Computed values of density of states near the Fermi level, surface energy and work function, films with (110) faces

For 12 films with (110) faces, we calculated the density of states near the Fermi level, surface energy and work function with PBEsol, using GPAW 26.7.0. The results are collected in the following table.

| crystal | crystal structure | film | DOS within 0.2 eV of the Fermi level (states/eV per atom) | surface energy (J/m²) | work function (eV) |
|---|---|---|---|---|---|
| WMo6(110) | C2/m | 12.9 Å | 0.784 | 3.388 | 4.41 |
| Nb2CrFe(110) | P4/mmm | 8.6 Å | 0.898 | 2.710 | 4.53 |
| VFe(110) | CsCl type | 16.1 Å | 1.183 | 2.633 | 4.57 |
| TiNbCu4(110) | Amm2 | 5.7 Å | 0.763 | 2.200 | 4.03 |
| Ta2VC3(110) | I4/mmm | 4.4 Å | 0.447 | 1.910 | 3.60 |
| MnGa(110) | P4/mmm | 5.7 Å | 0.874 | 1.770 | 4.59 |
| ScP(110) | rock salt | 9.3 Å | 0.334 | 1.755 | 4.34 |
| AlNi2Cu(110) | Pmm2 | 6.2 Å | 0.760 | 1.678 | 4.90 |
| LaSb(110) | rock salt | 11.4 Å | 0.394 | 1.058 | 3.59 |
| MgCuBi(110) | half-Heusler | 9.0 Å | 0.196 | 0.714 | 3.89 |
| CoAuSb4(110) | P2/m | 12.7 Å | 0.373 | 0.673 | 4.68 |
| PdSn4(110) | Ccce | 8.4 Å | 0.450 | 0.664 | 4.28 |

WMo6(110) has the highest surface energy of all entries (3.388 J/m²), while PdSn4(110) has the lowest (0.664 J/m²). On the whole, a higher surface energy tends to come with a higher density of states near the Fermi level. ScP(110) and PdSn4(110) go against this tendency. With a surface energy of 1.755 J/m², ScP(110) is above PdSn4(110) (0.664 J/m²), while the density of states near the Fermi level of ScP(110), 0.334 states/eV per atom, is lower than that of PdSn4(110), 0.450 states/eV per atom. WMo6(110) and VFe(110) form a further exception: WMo6(110) has the higher surface energy of the two (3.388 J/m² against 2.633 J/m²), but its density of states near the Fermi level is lower than that of VFe(110) (0.784 states/eV per atom against 1.183 states/eV per atom).